The band gaps of 7 crystals that contain silicon were calculated with LDA, using FLEUR, and are given in the table. Geometries come from an earlier relaxation with r2SCAN+D3(BJ). Mean atomic mass is taken from the formula alone.

| crystal | structure | band gap (eV) | mean atomic mass (u) |
|---|---|---|---|
| SiSe2 | Ibam | 1.550 | 62.01 |
| ZnSi2H6 | P2_1/c | 2.280 | 14.18 |
| SiH | P-3m1 | 1.866 | 14.55 |
| SiS2 | Ibam | 2.538 | 30.74 |
| ZrSiS4 | P2/m | 0.000 | 41.26 |
| SiS2 | CdI2 type | 1.229 | 30.74 |
| SiTe2 | CdI2 type | 0.000 | 94.43 |

Band gap tends to be smaller where mean atomic mass is higher. Compare SiS2 (Ibam) and SiH. SiS2 (Ibam) has a higher mean atomic mass (30.74 u vs 14.55 u), but its band gap is larger: 2.538 eV vs 1.866 eV.